## Results for crystals that contain arsenic: density, mean nearest-neighbour distance and effective hole mass

The table lists 20 crystals that contain arsenic with their density, mean nearest-neighbour distance and effective hole mass. We calculated these values with r2SCAN+D4, using the unnamed plane-wave code.

| crystal | structure | density (g/cm³) | mean nearest-neighbour distance (Å) | hole mass (mₑ) |
|---|---|---|---|---|
| Al2Ga3SbAs4 | R3m | 4.79 | 2.462 | 0.178 |
| AlGa3As2P2 | P-1 | 4.30 | 2.351 | 0.243 |
| Al2AsP | P2_1/m | 2.98 | 2.364 | 0.210 |
| Ga2AgAsSe2 | I-4m2 | 5.56 | 2.468 | 0.151 |
| Al4SbAs3 | Cm | 3.90 | 2.477 | 0.306 |
| Al3GaAs2P2 | P-1 | 3.42 | 2.359 | 0.208 |
| Al2In4SbAs3P2 | P1 | 4.86 | 2.485 | 0.193 |
| Al3In2As3P2 | R3m | 4.17 | 2.455 | 0.275 |
| Al2InAsP2 | Cm | 3.73 | 2.403 | 0.293 |
| GaAlAs2 | P-4m2 | 4.53 | 2.447 | 0.202 |
| In2AsP | I-42d | 5.20 | 2.574 | 0.106 |
| Al4BiSbAs2 | R3m | 4.63 | 2.521 | 0.176 |
| AlGa4InAs6 | R3 | 5.15 | 2.458 | 0.164 |
| GaBAsN | P-6m2 | 4.02 | 1.886 | 0.112 |
| AlIn2AsP2 | P3m1 | 4.44 | 2.472 | 0.198 |
| CaMg2As2 | P-3m1 | 3.44 | 2.720 | 0.286 |
| Al5Ga3As4P4 | Cm | 3.64 | 2.357 | 0.246 |
| Al5Ga3Sb4As4 | Cm | 4.47 | 2.516 | 0.224 |
| Ga2AsP | P2_1/m | 4.76 | 2.347 | 0.199 |
| Al2Ga3As4P | R3m | 4.47 | 2.417 | 0.210 |

A larger effective hole mass usually goes with a lower density in this set. The trend does not hold for Ga2AsP and GaBAsN. Ga2AsP has an effective hole mass of 0.199 mₑ, which is larger than the 0.112 mₑ of GaBAsN. Its density of 4.76 g/cm³ is still higher than the 4.02 g/cm³ of GaBAsN. At 5.56 g/cm³, Ga2AgAsSe2 shows the highest density of the set. Al2AsP shows the lowest, with 2.98 g/cm³. Such calculations leave open whether each of these crystals can be made. Some are so far known only on paper.